## Calculated mean nearest-neighbour distance, band gap and density of crystals that contain bromine

Calculations with PBE+SOC, run in SIESTA, provide the mean nearest-neighbour distance, band gap and density of the 9 crystals that contain bromine below. The formula of each crystal fixes its mean atomic mass, so this column is not a calculated result.

| crystal | mean atomic mass (u) | mean nearest-neighbour distance (Å) | band gap (eV) | density (g/cm³) |
|---|---|---|---|---|
| Rb3BrCl2 (P-6m2) | 67.9 | 3.374 | 4.2 | 2.9 |
| Tl3BrCl2 (P-6m2) | 127.3 | 3.279 | 2.1 | 5.9 |
| CsPbBr3 (cubic perovskite) | 116.0 | 3.252 | 0.6 | 4.4 |
| In3BrCl2 (P-6m2) | 82.5 | 3.252 | 1.4 | 4.0 |
| K3BrCl2 (P-6m2) | 44.7 | 3.224 | 4.3 | 2.2 |
| NaBr (rock salt) | 51.4 | 3.016 | 4.0 | 3.1 |
| Ag3BrCl2 (P-6m2) | 79.1 | 2.841 | 0.8 | 5.6 |
| LiBr (NiAs type) | 43.4 | 2.767 | 4.8 | 3.4 |
| NaBrF2 (R-3m) | 35.2 | 2.068 | 2.3 | 3.0 |

Of all entries, LiBr has the largest band gap (4.8 eV) and CsPbBr3 the smallest band gap (0.6 eV). The mean atomic mass and the band gap mostly run in opposite directions: a higher mean atomic mass usually comes with a smaller band gap. Against the trend, the band gap of Rb3BrCl2 is larger than that of NaBrF2, 4.2 eV against 2.3 eV, although its mean atomic mass is higher, 67.9 u against 35.2 u.